Calculated distance to the site's neighbours, substitution energy and change in volume per atom of point defects in crystals that contain indium

This table holds 15 point defects in crystals that contain indium. Each row gives the distance to the site's neighbours, substitution energy and change in volume per atom, calculated with SevenNet-0 in SevenNet 0.13.0.

<table>
<tr><th>crystal</th><th>crystal structure</th><th>defect</th><th>mean distance to neighbours (Å)</th><th>substitution energy (eV)</th><th>change in volume (%)</th></tr>
<tr><td>GaInHgTe4</td><td>I-4</td><td>Si-doped, cell of 35 atoms</td><td>2.606</td><td>0.9</td><td>-1.84</td></tr>
<tr><td>AlIn2Sb2As</td><td>P3m1</td><td>Cd-doped, cell of 24 atoms</td><td>2.780</td><td>0.0</td><td>1.26</td></tr>
<tr><td>AlInCdO4</td><td>Imma</td><td>Tl-doped, cell of 28 atoms</td><td>2.269</td><td>1.3</td><td>1.58</td></tr>
<tr><td>GaIn2SbAs2</td><td>P3m1</td><td>Te-doped, cell of 24 atoms</td><td>2.913</td><td>0.0</td><td>2.84</td></tr>
<tr><td>InCuSe2</td><td>I-42d</td><td>W-doped, cell of 40 atoms</td><td>2.426</td><td>1.9</td><td>-1.10</td></tr>
<tr><td>InCuSiSe4</td><td>I-4</td><td>Ga-doped, cell of 35 atoms</td><td>2.444</td><td>-0.2</td><td>-0.22</td></tr>
<tr><td>AlGa2InO6</td><td>R3</td><td>Si-doped, cell of 40 atoms</td><td>1.842</td><td>-1.7</td><td>-0.96</td></tr>
<tr><td>ZnInAsSe</td><td>R3m</td><td>Ga-doped, cell of 28 atoms</td><td>2.555</td><td>0.4</td><td>0.51</td></tr>
<tr><td>In</td><td>bcc</td><td>Pb-doped, cell of 32 atoms</td><td>3.379</td><td>0.0</td><td>0.43</td></tr>
<tr><td>AlInO3</td><td>R3c</td><td>Pb-doped, cell of 40 atoms</td><td>2.314</td><td>2.2</td><td>0.79</td></tr>
<tr><td>Al2InN3</td><td>Cm</td><td>S-doped, cell of 36 atoms</td><td>2.312</td><td>1.7</td><td>3.08</td></tr>
<tr><td>AlInS3</td><td>R32</td><td>Zn-doped, cell of 30 atoms</td><td>2.772</td><td>1.5</td><td>1.49</td></tr>
<tr><td>InCuO2</td><td>R-3m</td><td>Zn-doped, cell of 28 atoms</td><td>2.155</td><td>0.9</td><td>-2.27</td></tr>
<tr><td>In3Pd2</td><td>P-3m1</td><td>Ag-doped, cell of 30 atoms</td><td>2.988</td><td>1.1</td><td>0.84</td></tr>
<tr><td>Ga4InSb5</td><td>Cm</td><td>Zn-doped, cell of 30 atoms</td><td>2.677</td><td>0.0</td><td>-0.53</td></tr>
</table>

Compare the substitution energy with the change in volume per atom. No clear trend links them in this set. The mean substitution energy is -0.2 eV for the 4 crystals that contain gallium and 1.0 eV for all others. The substitution energy ranges from -1.7 eV for Si-doped AlGa2InO6 to 2.2 eV for Pb-doped AlInO3.